### Films with (11-20) faces: work function and density of states near the Fermi level

We calculated the work function and density of states near the Fermi level of 13 films with (11-20) faces with BLYP, using SIESTA, and collected the results in the table. Before these calculations, the structures had been relaxed with a different method, PBEsol.

| crystal | crystal structure | film | work function (eV) | DOS within 0.2 eV of the Fermi level (states/eV per atom) |
|---|---|---|---|---|
| PdPtBiSb(11-20) | P3m1 | 6.3 Å | 4.10 | 0.5 |
| SnGeSiC(11-20) | R3m | 9.3 Å | 4.09 | 0.3 |
| HfMoN2(11-20) | P-6m2 | 4.5 Å | 3.04 | 0.6 |
| TaNbN(11-20) | P3m1 | 6.2 Å | 2.89 | 0.7 |
| Co2AsI(11-20) | P-6m2 | 9.0 Å | 4.09 | 1.0 |
| RuMo(11-20) | WC type | 8.2 Å | 3.46 | 1.0 |
| NiCu(11-20) | R-3m | 7.4 Å | 3.98 | 1.0 |
| NiCuTeSe(11-20) | R3m | 7.3 Å | 4.37 | 0.5 |
| TaNbC2(11-20) | P-6m2 | 7.4 Å | 3.58 | 0.5 |
| Ti4C3N(11-20) | R-3m | 4.5 Å | 3.33 | 0.5 |
| CoCuSi4(11-20) | R-3m | 5.8 Å | 4.47 | 0.5 |
| ScB2(11-20) | P6/mmm | 10.9 Å | 3.14 | 0.4 |
| TiTaCN(11-20) | R3m | 4.6 Å | 3.27 | 0.5 |

Among these crystals, TaNbN(11-20) has the smallest work function (2.89 eV) and CoCuSi4(11-20) the largest (4.47 eV). Knowing the work function of a crystal here tells you little about its density of states near the Fermi level.

The 4 crystals that contain nitrogen have a mean work function of 3.13 eV, the others one of 3.92 eV. With 4.10 eV and 4.09 eV, PdPtBiSb(11-20) and Co2AsI(11-20) are close in work function, yet their density of states near the Fermi level is quite different, 0.5 states/eV per atom and 1.0 states/eV per atom.